Crystals of two elements compared by band gaps

The following table collects calculated band gaps for 10 crystals of two elements. We obtain them with r2SCAN in VASP. We use crystal structures that rev-vdW-DF2 relaxed beforehand. The formula alone fixes the mean atomic mass, so this column does not depend on the calculations.

| crystal | structure | mean atomic mass (u) | band gap (eV) |
|---|---|---|---|
| MoO3 | Pnma | 36 | 2.1 |
| BSb | Fmm2 | 66 | 0.0 |
| SnO | Pmn2_1 | 67 | 1.7 |
| NiSe | R3m | 69 | 0.0 |
| WO2 | P6_3/mmc | 72 | 1.1 |
| CuBr2 | C2/m | 74 | 0.0 |
| InBr3 | R-3 | 89 | 3.0 |
| WC | R3m | 98 | 0.0 |
| HgS | I4/mmm | 116 | 0.0 |
| PbBr2 | Cmce | 122 | 2.9 |

BSb and SnO have nearly the same mean atomic mass (66 u and 67 u) but clearly different band gaps (0.0 eV and 1.7 eV). We find no clear pattern between the mean atomic mass and the band gap in these crystals. The 3 crystals that contain bromine have a mean band gap of 2.0 eV, the others a mean of 0.7 eV.